**Point defects in crystals that contain hafnium: outward shift of the neighbours and gap between filled and empty levels**

Below you'll find outward shift of the neighbours and gap between filled and empty levels for 11 point defects in crystals that contain hafnium. These are calculated values. I used VASP with PBEsol.

| crystal | crystal structure | defect | mean outward shift of neighbours (Å) | gap between filled and empty levels (eV) |
|---|---|---|---|---|
| ZrHfTi2O8 | Pm | Ti vacancy (site 1 of 2), cell of 23 atoms | 0.32 | 0.5 |
| HfSiSn2O8 | Cmm2 | O vacancy (site 4 of 4), cell of 23 atoms | 0.30 | 1.6 |
| HfO2 | P4_2/nmc | Hf vacancy, +3% biaxial strain in the (001) plane, cell of 23 atoms | 0.14 | 0.2 |
| Sr2HfSnO6 | I4/m | Sr vacancy, cell of 29 atoms | 0.14 | 0.0 |
| HfWO5 | Pmma | Hf-on-W antisite, cell of 28 atoms | 0.11 | 0.0 |
| HfSiC2 | P6_3mc | Hf vacancy, cell of 31 atoms | 0.05 | 0.0 |
| ZrHfSiGeO8 | I-4 | Zr-on-Hf antisite, cell of 48 atoms | 0.01 | 4.2 |
| ZrHfO4 | P2_1 | Hf-on-Zr antisite, cell of 24 atoms | −0.01 | 4.0 |
| ZrHfSe4 | – | Hf-on-Zr antisite, sheet, cell of 36 atoms | −0.02 | 0.3 |
| Hf4Te4SeS3 | – | Se-on-Te antisite (site 1 of 2), sheet, cell of 36 atoms | −0.02 | 0.0 |
| HfGeO4 | I4_1/a | O vacancy, cell of 23 atoms | −0.35 | 2.9 |

The O vacancy in HfGeO4 has the smallest outward shift of the neighbours here, −0.35 Å. At the other end is the Ti vacancy in ZrHfTi2O8, with 0.32 Å. In this set, gap between filled and empty levels and outward shift of the neighbours look unrelated.